**Table of formation energy and minimum direct gap for crystals that contain chlorine**

Calculations with PBE in VASP gave formation energy and minimum direct gap for 16 crystals that contain chlorine. The table collects the results. No calculation enters the mean atomic mass. It is fixed by the composition.

| crystal | structure | mean atomic mass (u) | formation energy (eV/atom) | minimum direct gap (eV) |
|---|---|---|---|---|
| Cs4TiGeCl12 | R-3m | 60 | -1.67 | 2.3 |
| Na3BiSbCl9 | P3m1 | 51 | -1.25 | 2.8 |
| K4I3Cl | Pm-3m | 72 | -1.66 | 4.0 |
| Zn2PCl | P-4m2 | 49 | -0.18 | 0.5 |
| K2SrSnCl6 | P4/mmm | 50 | -1.79 | 1.7 |
| CdPbCl4 | P4/mmm | 77 | -1.02 | 2.4 |
| InAgAsCl | I2_12_12_1 | 83 | -0.29 | 0.4 |
| Li2ICl | R-3m | 44 | -1.52 | 3.4 |
| LaH2Cl | P6/mmm | 44 | -1.10 | 2.5 |
| KCuCl2 | P4/mmm | 43 | -0.90 | 0.8 |
| Al2PCl | Pmn2_1 | 30 | -0.61 | 1.7 |
| SrMgCl4 | R-3m | 42 | -2.02 | 4.3 |
| Na3CuCl4 | P-43m | 34 | -1.42 | 1.8 |
| Sr2NCl | R-3m | 56 | -1.44 | 1.9 |
| PtPbCl6 | R-3m | 77 | -0.75 | 1.6 |
| Rb2BrCl | P4/mmm | 72 | -1.84 | 4.2 |

Where the formation energy is higher, the minimum direct gap is usually smaller. One exception is Na3BiSbCl9. Its formation energy of -1.25 eV/atom exceeds the -1.79 eV/atom of K2SrSnCl6. Its minimum direct gap, 2.8 eV, is nevertheless larger than the 1.7 eV of K2SrSnCl6.

CdPbCl4 and Na3CuCl4 form another exception. CdPbCl4 has the higher formation energy of the two, at -1.02 eV/atom against -1.42 eV/atom. Its minimum direct gap, however, is larger than that of Na3CuCl4, at 2.4 eV against 1.8 eV. The formation energy hardly separates Cs4TiGeCl12 (-1.67 eV/atom) from K4I3Cl (-1.66 eV/atom). The minimum direct gap does, at 2.3 eV against 4.0 eV.